### Data set on crystals that contain gallium, with isotopically pure lattice thermal conductivity at 300 K and minimum optical phonon frequency

The values below were calculated, not measured. They cover isotopically pure lattice thermal conductivity at 300 K and minimum optical phonon frequency for 7 crystals that contain gallium and were obtained with PBEsol in the unnamed code.

```
crystal	lattice thermal conductivity at 300 K, single isotopes (W/(m K))	min. optical phonon at Γ (cm⁻¹)
GaIn3N4 (P3m1)	58.58	63.97
GaIn5N6 (P3m1)	52.27	47.65
GaIn5P6 (P3m1)	35.55	34.80
Ga2O3 (C2/m)	16.35	106.05
GaIn3As4 (P3m1)	13.50	35.12
GaIn5As6 (P3m1)	13.44	27.86
GaIn5Sb6 (P3m1)	8.00	22.07
```

Of the crystals listed, GaIn3N4 had the highest isotopically pure lattice thermal conductivity at 300 K, 58.58 W/(m K), and GaIn5Sb6 the lowest isotopically pure lattice thermal conductivity at 300 K, 8.00 W/(m K). In most pairs of crystals, the one with the higher isotopically pure lattice thermal conductivity at 300 K also had the higher minimum optical phonon frequency. The comparison of GaIn5N6 with Ga2O3 ran the other way. With 52.27 W/(m K) against 16.35 W/(m K), GaIn5N6 had the higher isotopically pure lattice thermal conductivity at 300 K, yet its minimum optical phonon frequency of 47.65 cm⁻¹ was lower than the 106.05 cm⁻¹ of Ga2O3.